## Effective electron mass, formation energy and minimum direct gap of crystals of space group Fdd2

The following table gives the effective electron mass, formation energy and minimum direct gap of 10 crystals of space group Fdd2, as calculated with PBEsol in Quantum ESPRESSO 7.5.

```
crystal,electron mass (mₑ),formation energy (eV/atom),minimum direct gap (eV)
Au2GeS3,0.363,-0.099,0.8
NaLiH4N2,0.447,-0.475,2.2
P2Se5,0.506,0.125,0.5
P2O5,0.550,-2.045,5.5
P2S5,0.632,-0.080,1.5
ZrSiN2F2,0.811,-2.060,3.1
Ta2Te2O9,0.910,-1.961,3.1
Au2O3,0.921,-0.115,1.2
Mn3O4,1.505,-1.650,0.7
V2Te2O9,8.519,-1.716,2.1
```

Among these crystals, P2Se5 had the smallest minimum direct gap (0.5 eV) and P2O5 the largest (5.5 eV). Crystals with a larger minimum direct gap generally had a lower formation energy. An exception to this tendency was P2S5: its minimum direct gap was larger than that of Mn3O4 (1.5 eV against 0.7 eV), yet its formation energy was higher (-0.080 eV/atom against -1.650 eV/atom). The minimum direct gap decreased steadily down the group in the series P2O5 5.5 eV, P2S5 1.5 eV, P2Se5 0.5 eV.